We ran LDA (VWN) calculations in FLEUR MaX-R8.1 for 9 crystals that contain beryllium. The table shows the resulting band gaps. The structures were relaxed beforehand with PBE+D3(BJ). Unlike the other columns, the mean atomic mass follows directly from the formula.

```
crystal            band gap (eV)  mean atomic mass (u)
Be2PI (P3m1)                 1.4                  44.0
BeCl2 (CdI2 type)            5.6                  26.6
Be2AsI (P3m1)                1.2                  55.0
BeBr2 (Ibam)                 4.9                  56.3
BeSnS2 (Cm)                  1.2                  48.0
Be2BiI (P3m1)                0.0                  88.5
Be2SbI (P3m1)                0.2                  66.7
Be2BiCl (P3m1)               0.0                  65.6
Be2BiBr (P3m1)               0.0                  76.7
```

Crystals with a higher mean atomic mass mostly have a smaller band gap. BeBr2 and BeSnS2 break the trend. With 56.3 u, the mean atomic mass of BeBr2 is higher than the 48.0 u of BeSnS2. The band gap of BeBr2 is larger, though: 4.9 eV against 1.2 eV. The band gap goes down with each step down the group. The values are Be2PI 1.4 eV, Be2AsI 1.2 eV, Be2SbI 0.2 eV, Be2BiI 0.0 eV.